Below are the minimum direct gap, electron affinity and ionisation energy of 8 films that contain oxygen. None of these values is measured: each was calculated with HSEsol, using VASP. Before these calculations, all structures were relaxed using PBEsol.

\begin{tabular}{lrrrrr}
\hline
crystal & crystal structure & film & minimum direct gap (eV) & electron affinity (eV) & ionisation energy (eV) \\
\hline
AlGaCu2O4(001) & Pnnm & 7.3 Å & 2.4 & 3.23 & 5.67 \\
ZrTiO4(100) & I-4m2 & 5.8 Å & 4.4 & 3.59 & 7.74 \\
TiGeO4(100) & Pmn2\_1 & 4.4 Å & 2.5 & 5.23 & 7.74 \\
Y2ScAlO6(11-20) & – & 8 Å, O at the surface & 5.2 & 1.99 & 7.17 \\
KBrO3(11-20) & R3m & 14.8 Å & 5.3 & 2.21 & 7.54 \\
HfGeO4(001) & P2/c & 4.9 Å & 4.3 & 2.67 & 6.95 \\
Ag2O(111) & Pn-3m & 5.4 Å & 1.7 & 4.41 & 6.07 \\
HfO2(010) & P2\_12\_12 & 5.1 Å & 4.4 & 1.60 & 5.98 \\
\hline
\end{tabular}

At the top of the range for electron affinity is TiGeO4(100), with 5.23 eV. At the bottom is HfO2(010), with 1.60 eV. The minimum direct gap and the electron affinity broadly move in opposite directions. A crystal with a larger minimum direct gap will usually have a smaller electron affinity, though not always. Compare KBrO3(11-20) with HfO2(010): KBrO3(11-20) has the larger minimum direct gap (5.3 eV against 4.4 eV) but the larger electron affinity (2.21 eV against 1.60 eV).